# Comparing crystals of space group F-43m by densities of states near the Fermi level

The following table holds results for 14 crystals of space group F-43m, namely their densities of states near the Fermi level. These were computed with LDA in SIESTA. Before these calculations, the structures had been relaxed with a different method, PBE. The mean atomic mass in the table is not a result of the calculations. It follows directly from the chemical formula.

```
crystal   DOS within 0.2 eV of the Fermi level (states/eV per atom)  mean atomic mass (u)
TiPd5                                                         0.797                 96.66
Mn2CoSi                                                       0.807                 49.22
Na2CdPb                                                       0.222                 91.40
YMgInAu                                                       0.348                106.25
BaLiTiH6                                                      0.701                 22.02
YMgCdAu                                                       0.514                105.65
ZrHfW4                                                        0.443                167.51
Mn2CoSn                                                       1.526                 71.88
HfPd5                                                         0.724                118.43
WSiO4                                                         0.805                 45.99
ScZnAlPd                                                      0.433                 60.93
TaPd5                                                         0.511                118.84
LiTiPbH6                                                      0.442                 29.78
NiCuAgSn                                                      0.423                 87.20
```

The density of states near the Fermi level ranges from 0.222 states/eV per atom for Na2CdPb to 1.526 states/eV per atom for Mn2CoSn. For these crystals, the mean atomic mass does not follow the density of states near the Fermi level in any clear way. A similar density of states near the Fermi level does not mean a similar mean atomic mass here. The density of states near the Fermi level is 0.443 states/eV per atom for ZrHfW4 and 0.442 states/eV per atom for LiTiPbH6, while the mean atomic mass is 167.51 u and 29.78 u.